For 15 films that contain germanium, the electron affinity and band gap were calculated with PBEsol in VASP, and the results are collected in the table.

```
crystal            crystal structure             film  electron affinity (eV)  band gap (eV)
SiGeSn(100)                     Ima2  8.2 Å, H-capped                     3.6           0.86
GeO2(110)                     rutile            6.3 Å                     6.3           1.76
Ge2SnS3(11-20)                  P3m1            3.8 Å                     3.8           1.12
Si4GeSn(010)                    Imm2  8.0 Å, H-capped                     3.7           0.78
SiGe(100)                      I-4m2  7.8 Å, H-capped                     3.5           1.03
Li2GeO3(110)                  Cmc2_1            4.8 Å                     2.5           3.44
GeSnTe2(11-20)                  C2/m            4.3 Å                     3.9           0.46
CdGeAsP(11-20)                   R3m            8.2 Å                     4.6           0.43
CdCu2GeSe4(100)                I-42m            5.7 Å                     4.5           0.79
Ge2SnTe3(010)                     Cm            6.4 Å                     4.2           0.48
Ge2SnSe3(11-20)                 P3m1            6.0 Å                     4.2           0.40
GeTe2O6(010)                  P2_1/c           10.3 Å                     4.3           2.53
GeSiC2(11-20)                    R3m  6.3 Å, H-capped                     2.4           2.46
GeSnO4(010)                   P2_1/c            4.6 Å                     6.2           2.04
GeSn4Te4Se(11-20)                R3m            6.5 Å                     4.2           0.29
```

Of the crystals in the table, GeO2(110) has the largest electron affinity at 6.3 eV, and GeSiC2(11-20) has the smallest, at 2.4 eV. In this table, the electron affinity and the band gap show no clear relation to each other. Of the crystals listed, 4 contain silicon. Their mean electron affinity is 3.3 eV, while that of the others is 4.4 eV.